Calculated values of volume per atom and density follow for 7 crystals that contain tellurium. Method: PBE. Program: unnamed code.

<table>
<tr><th>crystal</th><th>volume per atom (Å³)</th><th>density (g/cm³)</th></tr>
<tr><td>ZnBe2Te2O (P-3m1)</td><td>20.77</td><td>4.7</td></tr>
<tr><td>Cd2TeSe5 (Pmm2)</td><td>36.24</td><td>4.3</td></tr>
<tr><td>Ti4Bi2Te (P6/mmm)</td><td>21.04</td><td>8.3</td></tr>
<tr><td>PdTe (zinc blende)</td><td>27.69</td><td>7.0</td></tr>
<tr><td>PtTeSe3 (P4mm)</td><td>32.08</td><td>5.8</td></tr>
<tr><td>PTe3 (Cu3Au type)</td><td>25.01</td><td>6.9</td></tr>
<tr><td>Pb4Te3Se (I4/mmm)</td><td>34.20</td><td>7.8</td></tr>
</table>

At the top of the range in volume per atom stands Cd2TeSe5, with 36.24 Å³. At the bottom stands ZnBe2Te2O, with 20.77 Å³. No clear pattern links the volume per atom to the density among these crystals. To get the density, divide the mean atomic mass by the volume per atom. If these are in u and Å³, a factor of 1.6605 converts the result to g/cm³.